Here are the calculated bulk modulus, Debye temperature and longitudinal speed of sound for 17 crystals that contain zirconium, obtained with MACE-MPA-0 in MACE 0.3.16.

```
crystal            bulk modulus (GPa)  elastic Debye temperature (K)  longitudinal speed of sound (km/s)
ZrTaSi2 (Pmmm)                 142.23                            338                                5.15
Zr3HfNbN5 (Imm2)               265.32                            521                                6.92
ZrVSiC (P4/mmm)                123.70                            474                                6.21
ZrWSi4 (F222)                  175.38                            519                                6.66
SrZrO3 (Pnma)                  148.20                            537                                7.00
ZrV3N4 (Cmmm)                  241.16                            586                                7.43
ZrPbSeO2 (P4/mmm)              100.95                            316                                4.84
Zr3Ti3MoN7 (Cm)                249.83                            604                                7.69
ZrNbCrN3 (Imm2)                219.78                            479                                6.63
Zr2SiN3 (P-3m1)                242.55                            575                                7.57
ZrHgS3 (R-3c)                   73.40                            249                                4.40
ZrNbC2 (P-3m1)                 239.22                            552                                7.45
ZrFe6Si6 (P6/mmm)              164.64                            576                                6.93
Zr2N2O (I4/mmm)                130.95                            279                                6.17
ZrO2 (Pbca)                    161.04                            490                                7.04
Zr3Si3N8 (C2)                  141.25                            515                                6.90
Na2ZrMoO6 (R3)                  99.94                            506                                6.34
```

Of the crystals in the table, Zr3Ti3MoN7 has the highest longitudinal speed of sound, 7.69 km/s, and ZrHgS3 the lowest longitudinal speed of sound, 4.40 km/s. Crystals with a higher longitudinal speed of sound mostly have a higher Debye temperature as well, though not without exceptions.

Compare ZrO2 with Zr3HfNbN5: longitudinal speed of sound 7.04 km/s against 6.92 km/s, Debye temperature 490 K against 521 K. The longitudinal speed of sound of ZrO2 is higher, and still its Debye temperature is lower. A further exception is Zr2SiN3 compared with ZrV3N4. Zr2SiN3 has the higher longitudinal speed of sound (7.57 km/s versus 7.43 km/s), while its Debye temperature of 575 K is lower than that of ZrV3N4, which is 586 K. For the 7 crystals that contain nitrogen, the longitudinal speed of sound averages 7.04 km/s. The remaining crystals average 6.20 km/s.